Progress table: formation energy and mean nearest-neighbour distance of crystals of three elements

This report covers 19 crystals of three elements. For each of them I calculated the formation energy and mean nearest-neighbour distance with SevenNet-l3i5 in SevenNet, and the table gives the values.

| crystal | structure | formation energy (eV/atom) | mean nearest-neighbour distance (Å) |
|---|---|---|---|
| Hf3SnO8 | Amm2 | −2.9885 | 2.05 |
| Al2SiO5 | Pnma | −2.9386 | 1.69 |
| NbAlO4 | C2/m | −2.7639 | 1.88 |
| CaCO3 | Pnma | −2.2814 | 1.51 |
| CuScO2 | P3m1 | −2.1840 | 2.01 |
| Zn2SiO4 | Pbam | −1.8496 | 1.87 |
| Zn3SiO5 | P4/nmm | −1.8008 | 1.81 |
| La4B2N5 | C2/m | −1.3899 | 1.95 |
| Zr3Hf3O2 | P321 | −1.3759 | 2.26 |
| La2BiN | P4/nmm | −1.2926 | 2.63 |
| SnSe2O6 | Pa-3 | −1.0397 | 1.77 |
| TiPtGe | half-Heusler | −0.8909 | 2.59 |
| YAlNi | P-62m | −0.6246 | 2.69 |
| Al3Cu3Pt2 | P-6m2 | −0.5249 | 2.49 |
| AlInP2 | F-43m | −0.4166 | 2.44 |
| NbWMo | Fmm2 | −0.0924 | 2.74 |
| MnCoNi2 | P2/m | 0.0220 | 2.50 |
| MnCuSb | I-4m2 | 0.0638 | 2.63 |
| Pt2NCl | P4_2 | 0.3670 | 2.04 |

As far as I can see, the mean nearest-neighbour distance tends to follow the formation energy: where the formation energy is higher, the mean nearest-neighbour distance is usually larger too. I note an exception in Pt2NCl compared with La2BiN: its formation energy is higher (0.3670 eV/atom versus −1.2926 eV/atom), while its mean nearest-neighbour distance is smaller (2.04 Å versus 2.63 Å).

Another exception comes from SnSe2O6 and Hf3SnO8. Although SnSe2O6 has the higher formation energy of the two (−1.0397 eV/atom versus −2.9885 eV/atom), its mean nearest-neighbour distance (1.77 Å) is smaller than that of Hf3SnO8 (2.05 Å). The formation energy ranges from −2.9885 eV/atom for Hf3SnO8 to 0.3670 eV/atom for Pt2NCl.